Listed here are 18 crystals of four elements together with their degree of spin polarisation near the Fermi level and maximum atomic spin moment. The values were computed with PBE in CP2K. The crystal structures had been relaxed beforehand with a different method, PBEsol.

\begin{tabular}{lrrr}
\hline
crystal & structure & degree of spin polarisation (\%) & max. spin moment of an atom (μB) \\
\hline
Sr2NbRuO6 & I4/m & 82.30 & 0.796 \\
La2InRuO6 & I4/m & 99.34 & 0.828 \\
VAlHN2 & P-6m2 & 26.71 & 0.922 \\
HfRuPb2O6 & I4/m & 95.66 & 1.412 \\
K2OsBr3Cl3 & Fmm2 & 99.68 & 1.457 \\
Na2OsBr3Cl3 & Fmm2 & 99.34 & 1.460 \\
CoHgSeO & P3m1 & 0.43 & 1.745 \\
MnNiB2P2 & Pm & 10.03 & 1.941 \\
Nb2CrCN2 & Immm & 26.29 & 2.609 \\
MnCoNi2B2 & Cm & 34.27 & 2.668 \\
KCrBiO3 & Imm2 & 37.86 & 3.006 \\
TaCr2AlSe6 & R3 & 2.63 & 3.160 \\
MnFeCo2Ni4 & P-4m2 & 21.60 & 3.266 \\
SrMgMn2O5 & Pmmm & 49.02 & 3.275 \\
BaNbMnBi2 & I-4m2 & 39.91 & 3.712 \\
Sc2FeRuO6 & R3 & 65.97 & 3.823 \\
MnCrTeS & P3m1 & 78.47 & 3.996 \\
TiMn2BiO6 & R3 & 100.00 & 4.627 \\
\hline
\end{tabular}

Within this set, the degree of spin polarisation near the Fermi level gives no clear indication of the maximum atomic spin moment. A mean maximum atomic spin moment of 3.782 μB is found for the 3 crystals that contain bismuth, and one of 2.224 μB for the others. Of all entries, TiMn2BiO6 has the largest maximum atomic spin moment (4.627 μB) and Sr2NbRuO6 the smallest (0.796 μB). The degree of spin polarisation near the Fermi level of VAlHN2 is 26.71 % and that of Nb2CrCN2 is 26.29 %, almost equal. Their maximum atomic spin moment, however, differs clearly: 0.922 μB against 2.609 μB.